Listed are 16 point defects in crystals that contain lead with their change in volume per atom and distance to the site's neighbours, each calculated with PBE in Quantum ESPRESSO.

| crystal | crystal structure | defect | change in volume (%) | mean distance to neighbours (Å) |
|---|---|---|---|---|
| TiSnPb2O6 | I4mm | 8.33% F | 3.854 | 2.243 |
| SrGePbO4 | P2_12_12_1 | F-doped, cell of 28 atoms | 1.568 | 2.335 |
| Pb2SeS | R-3m | Cl-doped, cell of 28 atoms | 1.273 | 3.187 |
| PdPb2 | I4/mcm | Zn-doped, cell of 24 atoms | 1.271 | 3.031 |
| PbO2 | P4_2/mnm | N-doped, cell of 24 atoms | 1.136 | 2.262 |
| SnPbTeS | R3m | Bi-doped, cell of 28 atoms | -0.194 | 3.195 |
| Sc3PbC | P4/mmm | 12.5% N, −1.5% biaxial strain in the (001) plane | -0.245 | 2.249 |
| Au4PbBi | I-4m2 | Sb-doped, −0.8% biaxial strain in the (001) plane, cell of 24 atoms | -0.324 | 3.375 |
| PbTe | rock salt | Sb-doped, cell of 32 atoms | -0.671 | 3.191 |
| Pb6SeS5 | C2/m | 16.7% Bi | -0.694 | 2.926 |
| ZrTi2Pb3O9 | P4mm | Sb-doped, cell of 30 atoms | -1.102 | 2.202 |
| Li4PbSe2I2 | P4/mmm | Te-doped, cell of 36 atoms | -1.162 | 2.855 |
| SnPbTe2 | R-3m | 25% Sb | -1.274 | 3.202 |
| La2SnPbO6 | R-3 | In-doped, cell of 40 atoms | -1.518 | 2.461 |
| WMoPb2O8 | I-4 | In-doped, cell of 24 atoms | -1.821 | 2.627 |
| PbSe | rock salt | Au-doped, cell of 32 atoms | -2.077 | 2.931 |

In the table, the largest change in volume per atom belongs to TiSnPb2O6 with 8.33% F (3.854 %) and the smallest change in volume per atom to Au-doped PbSe (-2.077 %). The values of distance to the site's neighbours and change in volume per atom in the table appear unrelated. TiSnPb2O6 with 8.33% F and Sc3PbC with 12.5% N have nearly the same distance to the site's neighbours, 2.243 Å and 2.249 Å, but clearly different values of change in volume per atom, 3.854 % and -0.245 %.